**Crystals of space group P3m1: density of states near the Fermi level and Fermi velocity**

For 6 crystals of space group P3m1, the density of states near the Fermi level and Fermi velocity were computed at the PBE level in SIESTA and are listed here. The crystal structures had been relaxed with LDA before these calculations.

| crystal | DOS within 0.2 eV of the Fermi level (states/eV per atom) | mean Fermi velocity (×10⁵ m/s) |
|---|---|---|
| CdNiO2 | 0.5 | 1.84 |
| HfMoAsC | 0.5 | 3.38 |
| HfMoPC | 0.4 | 3.28 |
| HfMoCO | 0.4 | 2.42 |
| HfMoCN | 0.3 | 3.65 |
| Ge3C | 0.2 | 4.78 |

There was a general trend in the table for the Fermi velocity to be lower when the density of states near the Fermi level was higher. The trend did not hold for HfMoAsC and HfMoCO: HfMoAsC had the higher density of states near the Fermi level (0.5 states/eV per atom, against 0.4 states/eV per atom for HfMoCO), but its Fermi velocity, 3.38 ×10⁵ m/s, was higher than that of HfMoCO, 2.42 ×10⁵ m/s. Of the crystals in the table, Ge3C had the highest Fermi velocity (4.78 ×10⁵ m/s) and CdNiO2 the lowest Fermi velocity (1.84 ×10⁵ m/s).